**Computed maximum shift of a host atom, outward shift of the neighbours, density of states near the Fermi level and defect formation energy for a set of point defects in crystals that contain bismuth**

The table below lists the maximum shift of a host atom, outward shift of the neighbours, density of states near the Fermi level and defect formation energy of 9 point defects in crystals that contain bismuth, all calculated with PBEsol in the unnamed plane-wave code.

```
crystal     crystal structure                                                       defect  max. shift of a host atom (Å)  mean outward shift of neighbours (Å)  DOS within 0.4 eV of the Fermi level (states/eV per atom)  defect formation energy (eV)
TiNiBi2Se6                 R3            Ti-on-Bi antisite (site 2 of 2), cell of 30 atoms                          0.417                                  -0.3                                                       0.45                          -1.9
Ag3BiTe4                 C2/m  Ag-on-Te antisite (next to 5 Ag and 1 Bi), cell of 24 atoms                          0.214                                  -0.1                                                       0.43                           1.1
InAu3BiSb              P2_1/m                                 Bi vacancy, cell of 23 atoms                          0.367                                   0.1                                                       0.41                           0.5
Ca6SiBiN2               Fm-3m                          Bi-on-Si antisite, cell of 40 atoms                          0.054                                   0.1                                                       0.39                          -2.2
YBi                 rock salt                                 Bi vacancy, cell of 31 atoms                          0.018                                   0.0                                                       0.27                           1.0
AlGaBi2                  P3m1                                 Al vacancy, cell of 35 atoms                          0.451                                  -0.4                                                       0.24                           0.9
Li4InAg2Bi                R3m            Bi-on-Li antisite (site 4 of 4), cell of 32 atoms                          0.333                                   0.1                                                       0.24                           1.2
Mg2BiO4                spinel                          Bi-on-Mg antisite, cell of 28 atoms                          0.105                                   0.0                                                       0.21                           3.9
CuBiTeO                P4/nmm                                  O vacancy, cell of 31 atoms                          0.155                                   0.0                                                       0.16                           3.1
```

The defect formation energy spans a range from -2.2 eV for the Bi-on-Si antisite in Ca6SiBiN2 to 3.9 eV for the Bi-on-Mg antisite in Mg2BiO4. Crystals with a higher density of states near the Fermi level mostly show a lower defect formation energy, even if a few do not follow this pattern. A counterexample is provided by the Ag-on-Te antisite in Ag3BiTe4 and the Bi-on-Si antisite in Ca6SiBiN2. With a density of states near the Fermi level of 0.43 states/eV per atom, the Ag-on-Te antisite in Ag3BiTe4 lies above the Bi-on-Si antisite in Ca6SiBiN2 at 0.39 states/eV per atom, but its defect formation energy, at 1.1 eV, is higher than the -2.2 eV found for the Bi-on-Si antisite in Ca6SiBiN2.

All defects considered here are neutral. Their energies are given for atoms exchanged with the pure elements.